Crystals of space group Pm that contain arsenic and their minimum direct gap and formation energy

For 16 crystals of space group Pm that contain arsenic, the minimum direct gap and formation energy were calculated with PBEsol. The program used was Quantum ESPRESSO. The table below shows the results.

```
crystal,minimum direct gap (eV),formation energy (eV/atom)
Y2GaAsN4,0.853,-0.761
Al2GaAsN4,1.207,-0.585
Al3GaAs3P,1.228,-0.433
Al5GaAs6,1.325,-0.414
Al5Ga2InAs6P2,1.183,-0.394
Al2Ga2As3P,1.282,-0.392
AlGa2As2P,1.107,-0.386
Al6Sb2AsP3,0.595,-0.351
Al4Ga4SbAs7,0.349,-0.335
AlGa2InAs2P2,0.880,-0.324
Ga5InAs3P3,0.599,-0.317
Al5Ga2InSb2As6,0.546,-0.285
AlGa3SbAs3,0.287,-0.269
Al6Sb5As,0.666,-0.160
AlGa2BAs4,0.183,-0.142
Ga2Sb2As3P,0.793,-0.065
```

The formation energy is highest for Ga2Sb2As3P, at -0.065 eV/atom, and lowest for Y2GaAsN4, at -0.761 eV/atom. In general, the formation energy is lower where the minimum direct gap is larger, although there are exceptions. Al2Ga2As3P and Y2GaAsN4 do not follow this tendency. Al2Ga2As3P has the larger minimum direct gap (1.282 eV against 0.853 eV), but its formation energy is higher (-0.392 eV/atom against -0.761 eV/atom). The mean formation energy is -0.244 eV/atom for the 6 crystals that contain antimony and -0.415 eV/atom for the crystals that do not.